### Mean nearest-neighbour distance and minimum direct gap across crystals of 5 elements

For 7 crystals of 5 elements, the mean nearest-neighbour distance and minimum direct gap were computed at the r2SCAN0 level with the unnamed code. The table gives the results.

| crystal | structure | mean nearest-neighbour distance (Å) | minimum direct gap (eV) |
|---|---|---|---|
| ZnCuAgSiS4 | I-4 | 2.235 | 3.4 |
| TiZnCuAgS4 | I-4 | 2.321 | 3.0 |
| ZnCuAgGeS4 | I-4 | 2.291 | 2.6 |
| ZnCuAgSnS4 | I-4 | 2.364 | 2.2 |
| ZnAg2SnSe3S | Cm | 2.454 | 1.8 |
| ZnCu2SnSe3S | Cm | 2.370 | 1.7 |
| ZnAu2SnSe3S | Cm | 2.430 | 1.4 |

As the minimum direct gap grows, the mean nearest-neighbour distance tends to fall, though not in every case. TiZnCuAgS4 and ZnCuAgGeS4 go against this tendency. TiZnCuAgS4 has the larger minimum direct gap (3.0 eV against 2.6 eV), yet its mean nearest-neighbour distance, 2.321 Å, is larger than that of ZnCuAgGeS4, 2.291 Å.